Formation energy, minimum optical phonon frequency and mean nearest-neighbour distance of crystals of space group R-3m

Using MACE with MACE-MPA-0, the formation energy, minimum optical phonon frequency and mean nearest-neighbour distance were calculated for 14 crystals of space group R-3m. The table below shows what came out. The mean atomic mass is given for reference. It follows from the formula and is not something the calculations produce.

| crystal | mean atomic mass (u) | formation energy (eV/atom) | min. optical phonon at Γ (cm⁻¹) | mean nearest-neighbour distance (Å) |
|---|---|---|---|---|
| Hf5SnN8 | 80 | -1.323 | 26.95 | 2.109 |
| CaPd4O8 | 46 | -0.923 | 113.62 | 2.100 |
| InCuO2 | 53 | -1.276 | 111.99 | 1.947 |
| Hf4WC5 | 96 | -0.816 | 73.10 | 2.274 |
| V4MoN5 | 37 | -0.866 | -90.90 | 2.046 |
| Sn2SeS | 87 | -0.417 | 15.33 | 2.960 |
| CoAgAs4 | 78 | 0.095 | -38.28 | 2.530 |
| CaSi2 | 32 | -0.406 | 162.25 | 2.626 |
| Al2Cu3Rh3 | 69 | -0.301 | 66.30 | 2.564 |
| Hf2Ti2C3N | 63 | -1.122 | 111.11 | 2.224 |
| Hf5B4C | 95 | -0.535 | 71.21 | 2.395 |
| HgPbS2 | 118 | -0.239 | 26.87 | 2.850 |
| AlPt | 111 | -0.768 | 129.40 | 2.635 |
| Zr2Hf3N5 | 79 | -1.798 | 70.64 | 2.258 |

- The mean nearest-neighbour distance spans a range from 1.947 Å for InCuO2 up to 2.960 Å for Sn2SeS. These are the smallest and largest values in the table.
- As a rule, crystals with a higher formation energy also have a larger mean nearest-neighbour distance, though the rule does not hold in every case.
- We can see an exception when we compare V4MoN5 with Zr2Hf3N5. V4MoN5 has the higher formation energy (-0.866 eV/atom against -1.798 eV/atom), and yet its mean nearest-neighbour distance of 2.046 Å is smaller than the 2.258 Å of Zr2Hf3N5.

Imaginary phonon frequencies are shown in the table as negative numbers. If one appears, we can conclude that the structure is not stable in the form given here.